# Gap between filled and empty levels and substitution energy for a set of rhodium-doped crystals

The table lists gap between filled and empty levels and substitution energy for 10 rhodium-doped crystals. All values were calculated with PBEsol in VASP 6.6.1.

```
crystal	crystal structure	defect	gap between filled and empty levels (eV)	substitution energy (eV)
Cu2ZnSnS4	I-42m	Rh-doped, cell of 32 atoms	0.000	1.8
NiO	R-3m	Rh-doped, cell of 28 atoms	0.000	1.8
SnS2	I4_1/amd	Rh-doped, cell of 24 atoms	0.000	0.1
ZnO	wurtzite	Rh-doped, cell of 36 atoms	0.000	4.4
InCuSe2	I-42d	Rh-doped, cell of 32 atoms	0.000	1.7
ZrO2	P2_1/c	Rh-doped, cell of 24 atoms	0.039	9.6
MoO3	P2_1/c	Rh-doped, cell of 32 atoms	0.154	7.5
ZnS	P6_3mc	Rh-doped, cell of 36 atoms	0.174	2.8
Si2N2O	Cmc2_1	Rh-doped, cell of 30 atoms	0.523	7.7
HfO2	P4_2/nmc	Rh-doped, cell of 24 atoms	0.568	9.9
```

Where the gap between filled and empty levels is larger, the substitution energy is usually higher too. Rh-doped ZnS and Rh-doped ZrO2 go against the tendency. The gap between filled and empty levels is larger for Rh-doped ZnS, at 0.174 eV against 0.039 eV. Its substitution energy is still lower, at 2.8 eV against 9.6 eV. We consider neutral defects only. Each energy assumes that atoms are exchanged with the pure elements.